## Crystals that contain iridium: product of resistivity and mean free path and linear thermal expansion coefficient at 300 K

Below are the product of resistivity and mean free path and linear thermal expansion coefficient at 300 K of 12 crystals that contain iridium. They were calculated, not measured. The method was PBEsol, and the program was VASP 6.6.1. Mean atomic masses come from the formulas alone. No calculation was needed for them.

| crystal | mean atomic mass (u) | resistivity × mean free path (×10⁻¹⁶ Ω m²) | linear thermal expansion at 300 K (×10⁻⁶/K) |
|---|---|---|---|
| IrRu (P-3m1) | 147 | 5.170 | 5.8 |
| IrMo (Pmma) | 144 | 6.680 | 5.8 |
| Al2Ir (P4/mmm) | 82 | 11.685 | 6.2 |
| IrRu (P4/mmm) | 147 | 3.921 | 6.5 |
| PtIr3 (Cu3Au type) | 193 | 3.650 | 6.8 |
| RhIr (P4/mmm) | 148 | 3.639 | 6.8 |
| Ir2P (antifluorite) | 138 | 9.168 | 7.0 |
| NbIr (P4/mmm) | 143 | 5.730 | 7.1 |
| PtIr (P4/mmm) | 194 | 3.947 | 7.2 |
| Pt3Ir (Cu3Au type) | 194 | 4.031 | 7.8 |
| Li2GaIr (F-43m) | 69 | 10.149 | 12.4 |
| Ag3Ir (Cu3Au type) | 129 | 8.620 | 12.5 |

In this table, the linear thermal expansion coefficient at 300 K does not follow the product of resistivity and mean free path in any clear way.